# Energy above the bulk and net spin moment per atom of sheets that contain bromine

For 9 sheets that contain bromine I calculated the energy above the bulk and net spin moment per atom with rev-vdW-DF2, using VASP. The results are in the table.

```
crystal	form	energy above the bulk (J/m²)	net moment per atom (μB)
Fe2PBr	4 layers	0.540	1.12
Cu2ReBr6	2 layers	0.273	0.33
CoNiBr4	2 layers	0.255	0.81
FeBr2	4 layers	0.251	1.33
VBr3	2 layers	0.249	0.50
Ni3BrCl5	2 layers	0.240	0.67
CrFeBr6	single layer	0.229	1.00
CrBiS2Br2	single layer	0.225	0.50
Cr2Br3Cl3	single layer	0.223	0.75
```

FeBr2 had the largest net spin moment per atom in the table (1.33 μB), and Cu2ReBr6 had the smallest net spin moment per atom (0.33 μB). I could not see any clear link between the net spin moment per atom and the energy above the bulk in these results. The 3 crystals that contain iron had a mean net spin moment per atom of 1.15 μB, against 0.59 μB for the rest.